## Maximum atomic spin moments of selected crystals of space group C2/m that contain oxygen

The table below lists maximum atomic spin moments for 17 crystals of space group C2/m that contain oxygen, calculated with r2SCAN in VASP. The structures had been relaxed with PBEsol beforehand. Unlike the other columns, mean atomic mass follows from the formula and was not calculated.

```
crystal      mean atomic mass (u)  max. spin moment of an atom (μB)
RuSnPb2O6                    73.0                               1.4
Gd2O3                        72.5                               6.8
ScFeBi2O6                    61.5                               4.1
Er2Si2O7                     45.7                               2.9
TlCu2Se2O10                  43.3                               0.4
HfTi2NbO8                    41.3                               0.3
ZnFeO2                       38.3                               3.6
Zr2TiNbO8                    37.6                               0.5
Cr2CuO3                      35.9                               3.5
KCrO2                        30.8                               2.8
Ca3MnO4                      29.9                               4.5
VO2                          27.6                               1.2
Ti3VO8                       26.9                               0.9
NaCrO2                       26.7                               2.8
Fe2N2O7                      22.9                               3.8
LiCrO2                       22.7                               2.8
Li2MnO3                      19.5                               2.7
```

Maximum atomic spin moment ranges from 0.3 μB for HfTi2NbO8 to 6.8 μB for Gd2O3. There is no discernible trend of maximum atomic spin moment with mean atomic mass among these entries. The 3 crystals that contain titanium have a mean maximum atomic spin moment of 0.6 μB, the rest a mean of 3.1 μB. With mean atomic mass at 38.3 u and 37.6 u, ZnFeO2 and Zr2TiNbO8 are almost equal there, yet their maximum atomic spin moment differs: 3.6 μB against 0.5 μB. Not all of these crystals are necessarily makeable. The calculations don't address that, and some exist only on paper.